Table of density and volume per atom for crystals that contain lithium

The following 7 crystals that contain lithium were calculated with PET-OMat-S in UPET 0.3.1, and the table gives their density and volume per atom. The column of mean atomic mass is included for reference and is determined by composition alone.

| crystal | density (g/cm³) | mean atomic mass (u) | volume per atom (Å³) |
|---|---|---|---|
| LiBi (P4/mmm) | 7.399 | 108 | 24.2 |
| Cs2LiLuCl6 (Fm-3m) | 3.755 | 66 | 29.2 |
| Li4NiPdAs4 (C2/m) | 4.626 | 49 | 17.7 |
| LiAgSi2B2 (P-3m1) | 3.896 | 32 | 13.7 |
| LiCrS2 (P-3m1) | 3.223 | 31 | 15.9 |
| Na3LiS4 (P3m1) | 1.998 | 26 | 21.2 |
| NaLiC2 (Imm2) | 1.435 | 13 | 15.6 |

Of the crystals listed, LiBi has the highest density, at 7.399 g/cm³, and NaLiC2 the lowest, at 1.435 g/cm³. Crystals with a higher mean atomic mass tend to have a higher density as well, though not in every case.

A counterexample is Cs2LiLuCl6 against Li4NiPdAs4: its mean atomic mass is higher (66 u against 49 u), but its density of 3.755 g/cm³ is lower than the 4.626 g/cm³ of Li4NiPdAs4. Cs2LiLuCl6 has heavier atoms than Li4NiPdAs4 and is still less dense. The larger volume per atom explains this: 29.2 Å³ against 17.7 Å³, with density equal to mean atomic mass divided by volume per atom.

It is not shown here that all of these crystals are obtainable. Several may exist only on paper.